# Table of crystals of space group Cmmm: density and density of states at the Fermi level

This table covers 8 crystals of space group Cmmm. For each, the density and density of states at the Fermi level were computed with PBE. The unnamed code was used.

| crystal | density (g/cm³) | DOS at the Fermi level (states/eV per atom) |
|---|---|---|
| TaMo | 13.610 | 0.7 |
| NbW | 13.559 | 0.6 |
| TiTa | 10.735 | 1.9 |
| Al2GaNi2Pt | 9.133 | 0.4 |
| IrMoO4 | 8.717 | 0.4 |
| VWO4 | 7.651 | 0.4 |
| YGa3N4 | 6.616 | 0.1 |
| NbPSe4 | 5.164 | 0.4 |

When the crystals are compared, a higher density is usually matched by a higher density of states at the Fermi level. Against this tendency, the density of states at the Fermi level of TaMo (0.7 states/eV per atom) is lower than that of TiTa (1.9 states/eV per atom), although TaMo has a higher density (13.610 g/cm³ against 10.735 g/cm³). At the top of the range in density stands TaMo, with 13.610 g/cm³. At the bottom stands NbPSe4, with 5.164 g/cm³.